# Mean nearest-neighbour distance, formation energy and density of crystals that contain selenium

The table lists mean nearest-neighbour distance, formation energy and density for 19 crystals that contain selenium, all calculated at the rev-vdW-DF2 level with VASP.

| crystal | structure | mean nearest-neighbour distance (Å) | formation energy (eV/atom) | density (g/cm³) |
|---|---|---|---|---|
| Hf5Te4Se6 | P3m1 | 2.74 | −1.13 | 7.8 |
| ZrHfNb2Se8 | P2/m | 2.63 | −1.07 | 6.5 |
| Ti4Te6SeS | Pm | 2.68 | −0.75 | 5.8 |
| W4TeSe3S4 | Pm | 2.48 | −0.68 | 8.6 |
| W4TeSe4S3 | Pm | 2.48 | −0.63 | 8.7 |
| TaW3Se8 | Pmm2 | 2.55 | −0.61 | 9.0 |
| HfPtMoSe6 | R3 | 2.57 | −0.58 | 7.8 |
| Nb2PtSnSe8 | P3m1 | 2.62 | −0.56 | 6.8 |
| Pb8Te3Se4S | Pm | 3.05 | −0.49 | 8.0 |
| TaPtTe2Se2 | P3m1 | 2.64 | −0.39 | 8.8 |
| VWTe2Se2 | P-6m2 | 2.62 | −0.37 | 8.0 |
| SnSe2 | CdI2 type | 2.75 | −0.34 | 5.8 |
| CrNi2Se4 | P-42m | 2.28 | −0.31 | 5.4 |
| PdPtSe2S2 | P-1 | 2.31 | −0.30 | 6.9 |
| Ge4Se3S | P-1 | 2.53 | −0.28 | 5.1 |
| Cd2Ge2Te2SeS | Pm | 2.75 | −0.27 | 6.1 |
| Na2Ga2TeSe3 | P3m1 | 2.70 | −0.20 | 4.0 |
| Mo2Sn2Te5Se3 | P3m1 | 2.80 | −0.14 | 6.9 |
| Hg4Se3S | Cm | 2.50 | −0.12 | 8.3 |

At 3.05 Å, the mean nearest-neighbour distance of Pb8Te3Se4S is the largest in the set, while CrNi2Se4 sits at the bottom with 2.28 Å. Here the density gives no useful hint about the mean nearest-neighbour distance.

These calculations say nothing about whether every crystal here can be made. Several may exist only on paper.